# Calculated density, formation energy and Young's modulus of crystals of two elements

We calculated the density, formation energy and Young's modulus of 9 crystals of two elements. The method was RPBE. The calculations ran in SIESTA. The mean atomic mass comes from the formula alone. No calculation was needed for it.

```
crystal             density (g/cm³)  formation energy (eV/atom)  mean atomic mass (u)  Young's modulus (GPa)
Sr3In (Fm-3m)                  3.74                      −0.247                  94.4                     20
Al2O3 (R-3c)                   3.82                      −2.819                  20.4                    360
AlSb (zinc blende)             3.99                      −0.219                  74.4                     76
AlSb (wurtzite)                3.99                      −0.211                  74.4                     74
GaAs (wurtzite)                4.80                      −0.370                  72.3                     94
Al2Co (I4/mmm)                 4.81                      −0.410                  37.6                    168
HfN (NiAs type)               12.84                      −1.396                  96.2                    319
HfN (rock salt)               13.34                      −1.735                  96.2                    377
RhW (P4/mmm)                  15.72                      −0.148                 143.4                    383
```

RhW has the highest Young's modulus, with 383 GPa. Sr3In has the lowest, with 20 GPa. The Young's modulus and the density tend to rise together. There may be exceptions. Not every pair follows the trend. For Al2O3, the Young's modulus is 360 GPa and the density is 3.82 g/cm³. For GaAs, they are 94 GPa and 4.80 g/cm³. So Al2O3 has the higher Young's modulus but the lower density.